The table lists the elastic constant C13, volume per atom, density and shear modulus of 10 crystals of four elements, calculated with PET-OMat-S in UPET.

| crystal | C13 (GPa) | volume per atom (Å³) | density (g/cm³) | shear modulus (GPa) |
|---|---|---|---|---|
| CrCdTeSe (R3m) | 30.24 | 29.707 | 5.2 | 8.89 |
| Mg2ZnTe2S (P3m1) | 26.46 | 29.279 | 3.8 | 13.29 |
| GaIn4As3P2 (R3m) | 28.16 | 27.232 | 5.0 | 28.54 |
| ZnCd2HgS4 (P3m1) | 36.55 | 24.851 | 5.2 | 19.09 |
| Ge3TeSeS (P3m1) | 25.09 | 24.449 | 5.2 | 19.16 |
| InCd2CuS4 (I-42m) | 50.50 | 23.843 | 4.6 | 21.27 |
| NaAg2PS4 (I-42m) | 32.83 | 22.905 | 3.6 | 15.52 |
| Fe2SnPbO6 (P4/mmm) | 113.99 | 11.968 | 7.4 | 55.58 |
| Hf4NbCrN6 (P-3m1) | 192.43 | 11.044 | 11.8 | 131.27 |
| TiTaNb5N7 (I4mm) | 143.25 | 10.830 | 8.7 | 112.79 |

In general, a larger volume per atom went together with a lower shear modulus, although not in every case. The tendency did not hold for GaIn4As3P2 compared with NaAg2PS4: with a larger volume per atom (27.232 Å³ against 22.905 Å³), GaIn4As3P2 had a higher shear modulus, 28.54 GPa against 15.52 GPa.

A mean shear modulus of 17.67 GPa was found for the 5 crystals that contain sulfur, and one of 67.41 GPa for the rest. The highest shear modulus in the table was found for Hf4NbCrN6, at 131.27 GPa, and the lowest for CrCdTeSe, at 8.89 GPa.